**Lattice parameter a, formation energy and density of crystals of space group I-4m2 that contain selenium**

Calculation setup: PET-OMat-S+D3(BJ), code UPET 0.3.1. The table gives lattice parameter a, formation energy and density for 6 crystals of space group I-4m2 that contain selenium. The average atomic mass column is taken from the chemical formula, not computed.

| crystal | a (Å) | mean atomic mass (u) | formation energy (eV/atom) | density (g/cm³) |
|---|---|---|---|---|
| Hg3Te2Se | 4.5517 | 156.0 | -0.1029 | 7.79 |
| Hg5TeSe4 | 4.4287 | 144.6 | -0.1354 | 7.84 |
| Cd3TeSe2 | 4.4302 | 103.8 | -0.4760 | 5.63 |
| Cd5TeSe4 | 4.3920 | 100.6 | -0.5052 | 5.60 |
| LaAlSe3 | 4.1233 | 80.6 | -1.2719 | 4.59 |
| Zn5TeSe4 | 4.0705 | 77.0 | -0.5912 | 5.39 |

In most cases, the crystal with the larger lattice parameter a also has the higher mean atomic mass. Cd3TeSe2 goes against this: its lattice parameter a is larger than that of Hg5TeSe4 (4.4302 Å against 4.4287 Å), yet its mean atomic mass is lower (103.8 u against 144.6 u). The largest lattice parameter a in the table belongs to Hg3Te2Se (4.5517 Å), the smallest to Zn5TeSe4 (4.0705 Å).